# Volume per atom, formation energy and density for a set of crystals that contain boron

The values below are calculated, not measured. They give the volume per atom, formation energy and density of 11 crystals that contain boron, from PBE+D3(BJ) runs in Quantum ESPRESSO. The calculations do not give the mean atomic mass. We obtain it from the formula.

```json
[
  {"crystal": "Al2GaBN4", "structure": "Cm", "volume per atom (Å³)": 9.473, "mean atomic mass (u)": 23.82, "formation energy (eV/atom)": -0.7473, "density (g/cm³)": 4.17},
  {"crystal": "B2PN", "structure": "Cm", "volume per atom (Å³)": 9.559, "mean atomic mass (u)": 16.65, "formation energy (eV/atom)": -0.3966, "density (g/cm³)": 2.89},
  {"crystal": "B6AsN5", "structure": "Amm2", "volume per atom (Å³)": 10.067, "mean atomic mass (u)": 17.48, "formation energy (eV/atom)": -0.6040, "density (g/cm³)": 2.88},
  {"crystal": "B4PN3", "structure": "P-6m2", "volume per atom (Å³)": 10.711, "mean atomic mass (u)": 14.53, "formation energy (eV/atom)": -0.2603, "density (g/cm³)": 2.25},
  {"crystal": "InB3N4", "structure": "P-6m2", "volume per atom (Å³)": 11.921, "mean atomic mass (u)": 25.41, "formation energy (eV/atom)": 0.8025, "density (g/cm³)": 3.54},
  {"crystal": "B3SbN4", "structure": "Imm2", "volume per atom (Å³)": 13.126, "mean atomic mass (u)": 26.28, "formation energy (eV/atom)": -0.0364, "density (g/cm³)": 3.32},
  {"crystal": "B2AsN", "structure": "Cmm2", "volume per atom (Å³)": 13.751, "mean atomic mass (u)": 27.64, "formation energy (eV/atom)": 0.1203, "density (g/cm³)": 3.34},
  {"crystal": "InBPN", "structure": "R3m", "volume per atom (Å³)": 13.809, "mean atomic mass (u)": 42.65, "formation energy (eV/atom)": -0.1968, "density (g/cm³)": 5.13},
  {"crystal": "InB3P2N2", "structure": "Pmm2", "volume per atom (Å³)": 14.312, "mean atomic mass (u)": 29.65, "formation energy (eV/atom)": 0.2615, "density (g/cm³)": 3.44},
  {"crystal": "InBSbN", "structure": "Cm", "volume per atom (Å³)": 18.146, "mean atomic mass (u)": 65.35, "formation energy (eV/atom)": 0.3928, "density (g/cm³)": 5.98},
  {"crystal": "AlB3As4", "structure": "Imm2", "volume per atom (Å³)": 19.102, "mean atomic mass (u)": 44.89, "formation energy (eV/atom)": 0.5668, "density (g/cm³)": 3.90}
]
```

The formation energy ranges from -0.7473 eV/atom for Al2GaBN4 to 0.8025 eV/atom for InB3N4. As a rule, the formation energy is higher where the volume per atom is larger. The rule does not always hold.

Among the departures from this tendency is InBPN. Its volume per atom of 13.809 Å³ exceeds the 11.921 Å³ of InB3N4, whereas its formation energy (-0.1968 eV/atom) is lower than the 0.8025 eV/atom found for InB3N4. Of the crystals here, 4 contain indium. For them the mean formation energy is 0.3150 eV/atom, against -0.1939 eV/atom for the others.